Calculations with PBEsol in VASP 6.6.1 gave the basal-plane Drude plasma energy, c-axis product of resistivity and mean free path and elastic constant C12 of 12 crystals of space group P-3m1, which are collected in the table below.

```
crystal	basal-plane Drude plasma energy (eV)	c-axis product of resistivity and mean free path (×10⁻¹⁶ Ω m²)	C12 (GPa)
Sc2C	3.13	36.19	61.8
Ag2AuSn	8.77	10.29	85.0
CuAgGe2	8.22	12.64	88.6
CoAuSn2	6.59	23.18	97.4
AlGa2Co2	4.90	9.65	108.0
Hf2CO	2.98	11.58	118.3
InAuPd2	5.98	14.23	124.3
Ti3Ni2	3.30	10.52	125.6
TaNbC2	4.35	8.09	143.6
Zr2HfN3	8.35	7.96	151.5
Ti3MoGe2	2.90	10.33	175.5
NiRu2	8.05	5.76	223.1
```

The elastic constant C12 ranged from 61.8 GPa for Sc2C to 223.1 GPa for NiRu2. The table showed a tendency for the c-axis product of resistivity and mean free path to be smaller in crystals where the elastic constant C12 was higher. One exception was InAuPd2, whose elastic constant C12 of 124.3 GPa was higher than the 85.0 GPa of Ag2AuSn, while its c-axis product of resistivity and mean free path, 14.23 ×10⁻¹⁶ Ω m², was larger than that of Ag2AuSn, 10.29 ×10⁻¹⁶ Ω m².